**Minimum direct gap, electron affinity and ionisation energy of films with (10-10) faces**

For 8 films with (10-10) faces, the minimum direct gap, electron affinity and ionisation energy were calculated with PBE0@PBE in GPAW. The results are listed in the table below. The crystal structures were relaxed beforehand with r2SCAN.

| crystal | crystal structure | film | minimum direct gap (eV) | electron affinity (eV) | ionisation energy (eV) |
|---|---|---|---|---|---|
| ZrSiC2(10-10) | P6_3mc | 8.5 Å | 1.41 | 2.4 | 3.75 |
| CdTe(10-10) | wurtzite | 11.9 Å | 2.59 | 3.5 | 6.11 |
| Mg3Zn2CdTe6(10-10) | P31m | 20.1 Å | 3.15 | 3.2 | 6.34 |
| AlN(10-10) | P6_3/mmc | 11.4 Å | 3.77 | 2.1 | 5.84 |
| Mg4PBr5(10-10) | P-62m | 6.8 Å | 4.35 | 2.6 | 6.75 |
| SiC(10-10) | P6_3mc | 8.0 Å, H-capped | 4.43 | 1.6 | 5.99 |
| CsCdBr3(10-10) | P6_3/mmc | 13.2 Å | 4.95 | 2.0 | 6.96 |
| CsCaBr3(10-10) | P6_3/mmc | 6.7 Å | 6.63 | 0.7 | 7.36 |

As a rule, a larger electron affinity goes with a smaller minimum direct gap, though not in every case. Compare Mg3Zn2CdTe6(10-10) (electron affinity 3.2 eV, minimum direct gap 3.15 eV) with ZrSiC2(10-10) (electron affinity 2.4 eV, minimum direct gap 1.41 eV). The electron affinity is larger for Mg3Zn2CdTe6(10-10), but the minimum direct gap is larger, contrary to the tendency. The minimum direct gap ranges from 1.41 eV for ZrSiC2(10-10) to 6.63 eV for CsCaBr3(10-10).